Results for crystals of space group P-1 that contain aluminium: lattice parameter b, lattice parameter c and density

The table lists the lattice parameter b, lattice parameter c and density of 11 crystals of space group P-1 that contain aluminium, calculated with PET-OMAD-S in UPET 0.3.1.

```
crystal         b (Å)  c (Å)  density (g/cm³)
Al3GaAs2P2     7.8668   8.02            3.399
AlGa3As2P2     7.8512   7.93            4.280
Al2SiO5        7.1469   7.88            3.636
Sc3Al2InN6     6.8839   7.58            5.111
Sc2Al3GaN6     6.7014   7.34            4.704
YSc4Al4InN10   6.1306   7.00            4.984
V2AlGaO8       5.4216   9.55            4.761
Li9Al4         5.3311   9.55            1.336
Hf4ZnAl4Ga2Ag  5.1867   9.03            9.410
Hf4ZnAl2Ga4Ag  5.1762   9.04           10.191
Hf4ZnAlGa5Ag   5.1634   9.03           10.560
```

On the whole, a higher density goes with a smaller lattice parameter b. Compare Sc3Al2InN6 and Li9Al4: the first has the higher density, 5.111 g/cm³ against 1.336 g/cm³, but its lattice parameter b is larger, 6.8839 Å against 5.3311 Å. Averaged over the 3 crystals that contain zinc, the lattice parameter b is 5.1754 Å. Over the remaining crystals it is 6.6667 Å.

Some of these crystals exist only on paper, and calculations of this kind do not reveal which of them can be made.